### Data brief: degree of spin polarisation near the Fermi level and maximum atomic spin moment of crystals of space group P3m1

Below are degree of spin polarisation near the Fermi level and maximum atomic spin moment of 21 crystals of space group P3m1. None of the values is measured. They were computed in VASP with PBEsol. The formula determines the mean atomic mass. No calculation was involved.

```
crystal      degree of spin polarisation (%)  max. spin moment of an atom (μB)  mean atomic mass (u)
Co3Cu2Pd                                  58                             1.732                  68.4
Ti3Ta3C4                                   3                             0.245                  73.4
CoPtMo2                                    7                             0.736                 111.5
Co3NiSiGe                                 10                             0.396                  56.0
CoCu2Ru                                   19                             1.137                  71.8
MnMoAsP                                    3                             1.850                  64.2
Co3Ni4Cu3                                 57                             1.708                  60.2
CoRu6Mo3                                   0                             1.272                  95.3
Ti2Sn2Pb3C3                               23                             1.190                  99.1
Ni2PCl                                    44                             0.403                  46.0
Mn3Cu3Sb2P                                27                             3.912                  70.0
Mn3PtRu2Sb3                                2                             3.504                 103.0
NbCrN2                                    13                             1.453                  43.2
Ti2Si3Sn2C3                               13                             0.370                  45.3
CoCuAgBi                                  36                             1.044                 109.8
FeNiCu                                    44                             2.409                  59.4
Fe2NCl                                     4                             2.742                  40.3
Al4CoCu3                                  23                             0.951                  44.7
FeCo                                       4                             2.178                  57.4
VMnPbAs                                   38                             2.733                  97.0
LaY2TiO6                                 100                             0.836                  46.1
```

No clear trend links the maximum atomic spin moment to the mean atomic mass here.